# Density and mean nearest-neighbour distance for crystals of space group P-6m2, as calculated

For 11 crystals of space group P-6m2, the table gives the density and mean nearest-neighbour distance. These are calculated values, obtained with PBEsol in VASP. The mean atomic mass is not a result of the calculations. It follows directly from the formula of each crystal.

```
crystal    density (g/cm³)  mean atomic mass (u)  mean nearest-neighbour distance (Å)
TiWSN                  9.4                 69.44                                 2.21
Nb3CN2                 8.1                 53.12                                 2.21
Mn3N                   8.3                 44.71                                 2.05
ZnIn2SnO6              6.6                 50.97                                 2.04
Fe4HgPb               11.8                105.19                                 2.56
TiNb5N6                8.1                 49.70                                 2.17
BiSbS4                 5.7                 76.50                                 2.75
TiW2N3                12.8                 76.26                                 2.15
InCo4Bi               11.1                 93.26                                 2.47
Cd2TeSe                7.2                107.85                                 2.90
Y5AlN6                 4.9                 46.30                                 2.20
```

Of all the crystals in the table, Cd2TeSe has the largest mean nearest-neighbour distance, 2.90 Å, and ZnIn2SnO6 the smallest, 2.04 Å. In most of the table, the mean atomic mass grows with the mean nearest-neighbour distance, so that a larger mean nearest-neighbour distance tends to come with a higher mean atomic mass. Nb3CN2 and TiW2N3 go against this. Although Nb3CN2 has the larger mean nearest-neighbour distance of the two (2.21 Å and 2.15 Å), its mean atomic mass of 53.12 u is lower than the 76.26 u of TiW2N3. Y5AlN6 and ZnIn2SnO6 also go against the tendency. Although Y5AlN6 has the larger mean nearest-neighbour distance (2.20 Å compared with 2.04 Å), its mean atomic mass (46.30 u) is lower than that of ZnIn2SnO6 (50.97 u). The mean nearest-neighbour distance hardly differs between TiNb5N6 (2.17 Å) and TiW2N3 (2.15 Å). Their mean atomic masses, however, are quite different, 49.70 u against 76.26 u.